The effective hole mass and mean nearest-neighbour distance shown for these 12 crystals that contain indium are calculated values, obtained with r2SCAN in GPAW 26.7.0.

| crystal | hole mass (mₑ) | mean nearest-neighbour distance (Å) |
|---|---|---|
| Al2GaIn5Te8 (C2) | 0.29 | 2.77 |
| AlIn2As2P (Imm2) | 0.18 | 2.48 |
| GaInO3 (P6_3/mmc) | 1.55 | 2.00 |
| AlGaIn2Sb4 (P-4m2) | 0.08 | 2.71 |
| AlGaIn4As6 (Cm) | 0.09 | 2.56 |
| In4As3P (Cm) | 0.06 | 2.60 |
| AlInP2 (P3m1) | 0.33 | 2.42 |
| AlInO3 (R3c) | 2.73 | 1.93 |
| In5AsP4 (Cm) | 0.15 | 2.56 |
| Al2InAsP2 (Cm) | 0.29 | 2.41 |
| AlGaIn2Sb2As2 (Cm) | 0.08 | 2.56 |
| K3InF6 (Fm-3m) | 2.16 | 2.33 |

Of all the crystals listed, AlInO3 has the largest effective hole mass (2.73 mₑ) and In4As3P the smallest effective hole mass (0.06 mₑ). Crystals with a larger mean nearest-neighbour distance tend to have a smaller effective hole mass. One pair that goes against it is Al2GaIn5Te8 and AlGaIn2Sb2As2. Although Al2GaIn5Te8 has the larger mean nearest-neighbour distance, 2.77 Å compared with 2.56 Å, its effective hole mass of 0.29 mₑ is larger than the 0.08 mₑ of AlGaIn2Sb2As2.